## The formation energy, maximum atomic spin moment and degree of spin polarisation near the Fermi level of crystals of space group P2/m

Here we report calculated formation energy, maximum atomic spin moment and degree of spin polarisation near the Fermi level for 7 crystals of space group P2/m. All values come from PBE calculations run in GPAW.

```
crystal	formation energy (eV/atom)	max. spin moment of an atom (μB)	degree of spin polarisation (%)
CoNiPt	-0.0548	1.907	61.60
MnCrB8	-0.2915	0.626	34.17
ZnFe6Sn	0.1898	2.622	33.31
MnMoB8	-0.2046	0.687	17.75
MnWB8	-0.1772	0.661	16.12
ZnGaFe6	0.0060	2.441	12.50
MnCoB8	-0.1621	0.587	3.76
```

ZnFe6Sn has the highest formation energy in the table, at 0.1898 eV/atom, and MnCrB8 has the lowest formation energy, at -0.2915 eV/atom. Crystals with a larger maximum atomic spin moment tend to have a higher formation energy as well, though not necessarily without exceptions. The trend does not hold for MnMoB8 and MnCoB8. Although the maximum atomic spin moment of MnMoB8 is larger (0.687 μB versus 0.587 μB), its formation energy (-0.2046 eV/atom) is lower than that of MnCoB8 (-0.1621 eV/atom). The mean formation energy is -0.2088 eV/atom among the 4 entries that contain boron and 0.0470 eV/atom among those that do not.